## Table of maximum atomic spin moment, maximum shift of a host atom and density of states near the Fermi level for oxygen vacancies in crystals that contain oxygen

This page collects calculated maximum atomic spin moment, maximum shift of a host atom and density of states near the Fermi level for 11 oxygen vacancies in crystals that contain oxygen. The calculations were carried out in the unnamed code at the PBEsol level.

| crystal | crystal structure | defect | max. spin moment of an atom (μB) | max. shift of a host atom (Å) | DOS within 0.4 eV of the Fermi level (states/eV per atom) |
|---|---|---|---|---|---|
| Sr3Fe2CuO6 | P4/mmm | O vacancy (next to 2 Fe), cell of 47 atoms | 2.569 | 0.097 | 0.45 |
| Sr2AlMoO6 | Fm-3m | O vacancy, cell of 39 atoms | 1.048 | 0.113 | 0.34 |
| Fe2O3 | R-3c | O vacancy, cell of 39 atoms | 1.799 | 0.113 | 0.79 |
| Ni8CO | P4/mmm | O vacancy, cell of 39 atoms | 0.679 | 0.140 | 1.31 |
| Hf2TiVO8 | P2/m | O vacancy (next to 2 Hf and 1 Ti), cell of 23 atoms | 1.214 | 0.175 | 0.34 |
| VPbO3 | P4mm | O vacancy (2-fold site), cell of 29 atoms | 0.739 | 0.217 | 0.41 |
| NaNiO2 | C2/m | O vacancy, cell of 35 atoms | 0.945 | 0.246 | 0.31 |
| V6O7F5 | Amm2 | O vacancy (site 1 of 3), cell of 35 atoms | 1.560 | 0.292 | 0.57 |
| CaMn2Si4O12 | C2 | O vacancy (site 2 of 6), cell of 37 atoms | 3.142 | 0.311 | 0.07 |
| KLaTaFeO6 | P4mm | O vacancy (site 4 of 4), cell of 29 atoms | 3.281 | 0.312 | 0.27 |
| Ba2RuPbO6 | I4/m | O vacancy (6-fold site), cell of 29 atoms | 1.525 | 0.556 | 0.27 |

Crystals with a larger maximum shift of a host atom tend to have a lower density of states near the Fermi level. The O vacancy in V6O7F5 and the O vacancy in Sr2AlMoO6 go against this. Although the maximum shift of a host atom of the O vacancy in V6O7F5 (0.292 Å) is larger than that of the O vacancy in Sr2AlMoO6 (0.113 Å), a higher density of states near the Fermi level is obtained for the O vacancy in V6O7F5: 0.57 states/eV per atom against 0.34 states/eV per atom.